## Band gaps for crystals of space group P1

The table lists band gaps for 12 crystals of space group P1, calculated with HSE06@PBE in GPAW 26.7.0. Before these calculations, all structures had been relaxed with r2SCAN. Mean atomic masses are taken from the formulas, not from the calculations.

| crystal | mean atomic mass (u) | band gap (eV) |
|---|---|---|
| Si3Ge5SnPb | 77.33 | 0.7 |
| MgZnCdHg3Te6 | 130.79 | 0.9 |
| Rb2Au2ICl5 | 86.90 | 1.0 |
| Zr3HfSe8 | 90.33 | 1.3 |
| PbBiSbS3O3 | 75.79 | 1.3 |
| Cs4GeSnI7Cl5 | 99.36 | 1.3 |
| AlAgTeS | 73.63 | 1.9 |
| Zn3Cd2HgS6 | 67.83 | 2.2 |
| Ge2SnS5O | 48.92 | 2.6 |
| Si6Ge3Sn3N16 | 34.52 | 4.0 |
| Na4MgZnSi2O8 | 22.86 | 5.4 |
| Li4AlGa3O8 | 24.49 | 5.5 |

The largest band gap belongs to Li4AlGa3O8, at 5.5 eV. The smallest belongs to Si3Ge5SnPb, at 0.7 eV. Crystals with a higher mean atomic mass mostly have a smaller band gap.

Against the tendency: mean atomic mass 99.36 u for Cs4GeSnI7Cl5 and 77.33 u for Si3Ge5SnPb, band gap 1.3 eV and 0.7 eV. The band gap of Cs4GeSnI7Cl5 is thus larger despite its higher mean atomic mass. Crystals that contain oxygen (4 of them) average 3.7 eV in band gap. The remaining crystals average 1.7 eV.